# Table of calculated lattice parameter a, elastic constant C12 and minimum optical phonon frequency: crystals of space group P3m1 that contain antimony

The table collects the calculated lattice parameter a, elastic constant C12 and minimum optical phonon frequency of 10 crystals of space group P3m1 that contain antimony, obtained with PBE as implemented in VASP.

| crystal | a (Å) | C12 (GPa) | min. optical phonon at Γ (cm⁻¹) |
|---|---|---|---|
| Pb2SbI | 4.663 | 14.63 | 42 |
| YGaSb2 | 4.574 | 22.02 | 21 |
| K2Mg2SbP | 4.627 | 22.34 | 22 |
| Al4GaInSb6 | 4.453 | 28.81 | 27 |
| Al2GaSb3 | 4.404 | 28.92 | 43 |
| GaInSbAs | 4.371 | 31.90 | 39 |
| Ga2InSbP2 | 4.170 | 34.63 | 44 |
| Ga2SbP | 4.133 | 36.19 | 49 |
| Al2SbAs | 4.219 | 36.44 | 56 |
| Al3SbP2 | 4.056 | 40.20 | 62 |

The highest elastic constant C12 in the table is found for Al3SbP2 (40.20 GPa), and the lowest elastic constant C12 for Pb2SbI (14.63 GPa). Across the table, a larger lattice parameter a mostly coincides with a lower elastic constant C12. Counter to the trend, K2Mg2SbP shows an elastic constant C12 of 22.34 GPa, which is higher than the 22.02 GPa found for YGaSb2, even though K2Mg2SbP has the larger lattice parameter a (4.627 Å against 4.574 Å).